This table holds the formation energy, mean nearest-neighbour distance, maximum zone-centre phonon frequency without LO shift and minimum optical phonon frequency of 11 crystals that contain tin. The numbers come from SevenNet-l3i5 calculations run in SevenNet.

| crystal | structure | formation energy (eV/atom) | mean nearest-neighbour distance (Å) | max. phonon at Γ, no LO shift (cm⁻¹) | min. optical phonon at Γ (cm⁻¹) |
|---|---|---|---|---|---|
| Cs2GeSnI6 | P4/m | −1.000 | 3.2485 | 125.90 | −110 |
| Na2InSn | F-43m | −0.179 | 3.2839 | 134.64 | 45 |
| Cu4AgAu3Sn4 | Amm2 | −0.060 | 2.7113 | 178.52 | 24 |
| HfSn3Se2S6 | C2 | −0.638 | 2.5934 | 299.00 | 46 |
| TiSnO2 | P-6 | −1.770 | 2.1267 | 596.28 | −83 |
| CdSnO3 | R32 | −1.386 | 2.1409 | 598.75 | 69 |
| Hf3SnO8 | I-42m | −3.004 | 2.0402 | 700.37 | 22 |
| RuSnPb2O6 | P4/mmm | −1.101 | 2.1799 | 711.10 | −99 |
| TaAlSn2O6 | P4/mmm | −2.130 | 2.0901 | 720.59 | −127 |
| SrAl2SnO6 | I-42m | −2.438 | 1.9996 | 740.02 | −206 |
| CaZr2SnO6 | P4/mmm | −2.659 | 2.2528 | 758.66 | −179 |

SrAl2SnO6 has the smallest mean nearest-neighbour distance of all entries. Na2InSn has the largest mean nearest-neighbour distance. As a rule, a higher formation energy comes with a larger mean nearest-neighbour distance. There may be exceptions. Not all crystals follow it. TiSnO2 has a higher formation energy than CaZr2SnO6, −1.770 eV/atom versus −2.659 eV/atom. Its mean nearest-neighbour distance, however, is smaller: 2.1267 Å versus 2.2528 Å. A negative number in this table stands for an imaginary frequency. It means the structure is not stable in this form.